Table of density, mean nearest-neighbour distance and elastic constant C12 for crystals of three elements

The table below lists the density, mean nearest-neighbour distance and elastic constant C12 of 16 crystals of three elements. I calculated all values with revPBE+D3(BJ) in SIESTA 5.4.2.

```
crystal,structure,density (g/cm³),mean nearest-neighbour distance (Å),C12 (GPa)
Cd3Se2S,I-4m2,5.290,2.602,37.3
ZnAl2S4,spinel,3.316,2.346,79.6
Rb2ICl,P4/mmm,3.776,3.575,4.7
ZnSiN2,R3m,4.838,1.778,123.3
H4NF,P6_3mc,1.004,1.162,31.6
ZnSiN2,P3m1,4.856,1.778,120.5
In2SeS,P-3m1,5.112,2.616,24.9
Ga2SeS,P-3m1,4.545,2.425,24.3
ZnSnN2,P3m1,6.361,2.052,104.2
Al3AsP2,P3m1,2.900,2.363,55.5
MgGeN2,R3m,4.269,1.893,88.8
ZnGeN2,P3m1,5.857,1.891,109.5
Mg3Se2S,I-4m2,2.927,2.512,32.9
MgSnN2,R3m,4.954,2.059,86.7
Zn3Se2S,I-4m2,4.870,2.410,35.0
Al2CdS4,spinel,3.660,2.427,80.4
```

Of all the crystals here, ZnSiN2 (R3m) has the highest elastic constant C12 (123.3 GPa), while Rb2ICl has the lowest (4.7 GPa). As a tendency, the elastic constant C12 falls as the mean nearest-neighbour distance rises in this table. Compare MgSnN2 with H4NF. Although MgSnN2 has the larger mean nearest-neighbour distance, 2.059 Å against 1.162 Å, its elastic constant C12 of 86.7 GPa is higher than that of H4NF, 31.6 GPa. The same kind of exception occurs with Cd3Se2S and Ga2SeS. Although Cd3Se2S has a larger mean nearest-neighbour distance (2.602 Å, versus 2.425 Å for Ga2SeS), its elastic constant C12 is higher, namely 37.3 GPa versus 24.3 GPa. The 7 crystals that contain nitrogen have a mean elastic constant C12 of 94.9 GPa, the others one of 41.6 GPa.